Calculations with r2SCAN+D3(BJ) in VASP 6.6.1 gave the density, volume per atom and minimum direct gap of the 13 crystals that contain molybdenum listed here.

<table>
<tr><th>crystal</th><th>structure</th><th>density (g/cm³)</th><th>volume per atom (Å³)</th><th>minimum direct gap (eV)</th></tr>
<tr><td>Mo3TeSe5</td><td>Cm</td><td>7.002</td><td>21.35</td><td>1.5</td></tr>
<tr><td>WMoSe4</td><td>Cm</td><td>8.036</td><td>20.51</td><td>1.5</td></tr>
<tr><td>Mo4TeSe4S3</td><td>P3m1</td><td>6.390</td><td>20.00</td><td>0.7</td></tr>
<tr><td>WMoTeS3</td><td>Pm</td><td>6.974</td><td>19.98</td><td>1.7</td></tr>
<tr><td>WMoSe2S2</td><td>P-3m1</td><td>7.242</td><td>19.18</td><td>1.4</td></tr>
<tr><td>MoSeS</td><td>R3m</td><td>6.025</td><td>19.02</td><td>1.7</td></tr>
<tr><td>Mo2SeS3</td><td>Imm2</td><td>5.485</td><td>18.52</td><td>1.3</td></tr>
<tr><td>Mo2SeS3</td><td>P3m1</td><td>5.499</td><td>18.47</td><td>1.3</td></tr>
<tr><td>Mo4SeS7</td><td>Cm</td><td>5.229</td><td>18.19</td><td>1.5</td></tr>
<tr><td>W2MoS6</td><td>P3m1</td><td>6.756</td><td>17.91</td><td>1.6</td></tr>
<tr><td>WMoS4</td><td>P-3m1</td><td>6.305</td><td>17.91</td><td>1.6</td></tr>
<tr><td>WMo3S8</td><td>Pmm2</td><td>5.632</td><td>17.89</td><td>1.7</td></tr>
<tr><td>MoH3F3</td><td>R3m</td><td>4.496</td><td>8.23</td><td>3.5</td></tr>
</table>

Crystals with a higher density mostly had a larger volume per atom as well. W2MoS6 was an exception when compared with Mo2SeS3 (Imm2). Its density was higher, 6.756 g/cm³ against 5.485 g/cm³, and yet its volume per atom was smaller, 17.91 Å³ against 18.52 Å³. Density was obtained as the mean atomic mass divided by the volume per atom. With the mass in u and the volume in Å³, the quotient was multiplied by 1.6605 to give g/cm³. Of all entries, the density of WMoSe4 was highest (8.036 g/cm³), and that of MoH3F3 was lowest (4.496 g/cm³). Averaged over the 6 crystals that contain tungsten, the density was 6.824 g/cm³. For the remaining crystals the mean was 5.732 g/cm³.